### Computed density, effective hole mass and minimum direct gap, crystals that contain boron

Calculations with r2SCAN+D3(BJ) in VASP 6.6.1 gave the density, effective hole mass and minimum direct gap shown below for 13 crystals that contain boron. Caveat: these results do not establish that every crystal here can be made. Some exist only on paper.

```
crystal    structure  density (g/cm³)  hole mass (mₑ)  minimum direct gap (eV)
AlB5N6         P-62m            2.412             1.0                     4.47
AlB6N7          Fmm2            2.403             1.1                     4.24
InB6N7          Fmm2            3.372             1.2                     3.89
ScB6N7          Fmm2            2.663             1.0                     2.91
AlGaBN3           Cm            4.474             0.9                     2.80
LiGeBSe4         I-4            4.365             0.6                     2.58
GaB7N8          Imm2            2.746             0.8                     2.20
Al4B4PN7        Pmm2            2.392             1.1                     1.96
Al4B4AsN7       Pmm2            2.699             0.4                     1.59
AlB7P8          Pmm2            2.154             0.4                     0.81
GaB7P8          Pmm2            2.379             0.3                     0.78
AlB7As8         Pmm2            3.798             0.4                     0.73
InBPN            R3m            5.148             0.2                     0.32
```

Of all entries, InB6N7 has the largest effective hole mass (1.2 mₑ). The smallest belongs to InBPN (0.2 mₑ). Sorting by effective hole mass shows a tendency: a larger effective hole mass is usually paired with a larger minimum direct gap. One exception is Al4B4PN7 against AlGaBN3: Al4B4PN7 has the larger effective hole mass (1.1 mₑ against 0.9 mₑ), yet its minimum direct gap is smaller (1.96 eV against 2.80 eV).